This table covers 8 crystals of space group P3m1. For each it gives elastic constant C11, density and elastic constant C44, as calculated with SevenNet-l3i5 using SevenNet.

```
crystal     C11 (GPa)  density (g/cm³)  C44 (GPa)
Ta2WCN2           534           15.019        154
TiNbC             246            6.125         51
MnCoMo2Ge2        246            9.063         28
ZnHgS2             77            5.827         17
Cd4SeS3            72            4.779         13
BeCu3O4           174            5.330         13
TiMo2SiC4         254            5.291         12
ZnPbTeSe           48            5.994          0
```

The elastic constant C44 and the density tend to go together. A higher elastic constant C44 usually comes with a higher density. One exception is Cd4SeS3 against ZnPbTeSe. Cd4SeS3 has the higher elastic constant C44 (13 GPa against 0 GPa), but its density is lower: 4.779 g/cm³ against 5.994 g/cm³.